# Effective hole mass, minimum direct gap, volume per atom and density calculated for crystals that contain magnesium

For 13 crystals that contain magnesium, the effective hole mass, minimum direct gap, volume per atom and density were computed at the PBEsol level with GPAW 26.7.0. The results are collected in the table.

| crystal | structure | hole mass (mₑ) | minimum direct gap (eV) | volume per atom (Å³) | density (g/cm³) |
|---|---|---|---|---|---|
| MgCd2SeS2 | I-4m2 | 0.36 | 1.302 | 24.94 | 4.352 |
| MgCd3Te2Se2 | Pm | 0.23 | 0.463 | 30.59 | 5.256 |
| Lu2MgTiO6 | P4/mmm | 1.21 | 2.491 | 11.01 | 7.815 |
| MgZnTl2H6 | Fm-3m | 0.49 | 0.731 | 11.87 | 7.057 |
| Mg4TeSeS2 | Cmmm | 0.34 | 1.190 | 20.26 | 3.769 |
| MgHfTa2O8 | P2 | 2.21 | 3.896 | 11.56 | 8.293 |
| MgHgS2 | R-3m | 0.96 | 2.000 | 23.88 | 5.025 |
| MgZnCd2Se4 | P3m1 | 0.27 | 0.838 | 26.15 | 5.004 |
| MgZnHgTe3 | P3m1 | 0.13 | 0.491 | 31.80 | 5.857 |
| Mg2SiSnO6 | R3 | 2.04 | 3.624 | 10.04 | 4.821 |
| Mg2TiGeO6 | R3 | 1.59 | 3.334 | 10.05 | 4.381 |
| MgZnTe2 | P-4m2 | 0.28 | 1.549 | 30.49 | 4.696 |
| MgAl2Se2S2 | I4_1md | 0.47 | 1.726 | 20.34 | 3.503 |

The minimum direct gap ranges from 0.463 eV for MgCd3Te2Se2 to 3.896 eV for MgHfTa2O8. Crystals with a larger minimum direct gap tend to have a larger effective hole mass as well. Against this trend, the effective hole mass of MgZnTe2 (0.28 mₑ) is smaller than that of MgZnTl2H6 (0.49 mₑ), even though the minimum direct gap of MgZnTe2 (1.549 eV) is larger than that of MgZnTl2H6 (0.731 eV). Averaged over the 4 crystals that contain oxygen, the minimum direct gap is 3.336 eV. For the other crystals the average is 1.143 eV.